None of the values below were measured. The minimum direct gap and ionisation energy of these 12 films that contain silicon were calculated with PBEsol in the unnamed code.

| crystal | crystal structure | film | minimum direct gap (eV) | ionisation energy (eV) |
|---|---|---|---|---|
| K2SiF6(110) | Fm-3m | 5.7 Å | 6.9 | 8.3 |
| SiO2(110) | rutile | 8.9 Å | 3.6 | 7.7 |
| ThHfSi2O8(100) | I-4m2 | 10.3 Å | 4.4 | 7.0 |
| Si5S2O8(10-10) | – | 7 Å, S at the surface | 1.4 | 6.6 |
| Sc2TiSiO7(010) | Cm | 8.7 Å | 3.9 | 6.4 |
| Si2N2O(010) | Cmc2_1 | 5.5 Å | 2.8 | 6.4 |
| KAgSiO3(001) | C2/c | 7.5 Å | 2.3 | 5.2 |
| WSiC2(11-20) | P6_3mc | 6.2 Å | 0.2 | 5.0 |
| SiSn(10-10) | wurtzite | 3.7 Å, H-capped | 1.4 | 4.9 |
| MgSiN2(11-20) | P3m1 | 9.3 Å | 1.7 | 4.7 |
| CdSiBi2(110) | I-42d | 4.6 Å | 0.4 | 4.6 |
| Si2Ge3Sn(11-20) | P3m1 | 8.1 Å, H-capped | 1.1 | 4.5 |

Looking at ionisation energy alone, K2SiF6(110) leads with 8.3 eV, and Si2Ge3Sn(11-20) trails with 4.5 eV. As a rule, ionisation energy and minimum direct gap rise together in this table.

Si5S2O8(10-10) and KAgSiO3(001) go against this tendency. Si5S2O8(10-10) has the higher ionisation energy (6.6 eV against 5.2 eV), yet its minimum direct gap is smaller than that of KAgSiO3(001): 1.4 eV compared with 2.3 eV. On average, the ionisation energy comes to 6.5 eV for the 6 crystals that contain oxygen, and to 5.3 eV for the rest.